**Crystals of space group Imma compared by density and volume per atom**

For 13 crystals of space group Imma we tabulate the density and volume per atom. These are computed results, obtained with PBEsol using VASP. The mean atomic mass in the table is not a calculated result. It follows directly from the chemical formula. Calculations of this kind do not show whether all of these crystals can actually be made, and some of them exist only on paper.

```
crystal    density (g/cm³)  mean atomic mass (u)  volume per atom (Å³)
TaRu                 14.99                 141.0                15.625
ZrVW                 10.62                 108.7                16.995
ZrAlAu                9.90                 105.1                17.616
GaInAs2               6.70                  83.6                20.726
ZnCuAg                8.62                  78.9                15.203
SiPb2N4               9.20                  71.2                12.857
LaYHf2O7              7.90                  63.3                13.309
SiGe2                 4.41                  57.8                21.763
LaLuZr2O7             6.92                  55.3                13.261
AlCoGe                6.07                  52.8                14.447
LaFeO3                7.21                  48.6                11.174
Na2CrPdF7             3.88                  30.7                13.129
Mg2TiO4               3.56                  22.9                10.692
```

The highest density in the table belongs to TaRu, at 14.99 g/cm³, and the lowest to Mg2TiO4, at 3.56 g/cm³. As a general trend, a crystal with a higher mean atomic mass tends to have a higher density too. One case running against this is GaInAs2, whose mean atomic mass (83.6 u) exceeds that of LaYHf2O7 (63.3 u) while its density (6.70 g/cm³) is lower than that of LaYHf2O7 (7.90 g/cm³). The larger volume per atom of GaInAs2 accounts for its lower density compared with LaYHf2O7, despite its heavier atoms. Density equals mean atomic mass over volume per atom, and the volumes are 20.726 Å³ and 13.309 Å³ respectively. Another counter-example is given by SiGe2 and LaFeO3. Although SiGe2 has a higher mean atomic mass (57.8 u, against 48.6 u for LaFeO3), its density of 4.41 g/cm³ is lower than the 7.21 g/cm³ found for LaFeO3. SiGe2 has heavier atoms than LaFeO3 and is nonetheless the less dense of the two. This is explained fully by the volume per atom, 21.763 Å³ for SiGe2 compared with 11.174 Å³ for LaFeO3, since density is mean atomic mass divided by that volume.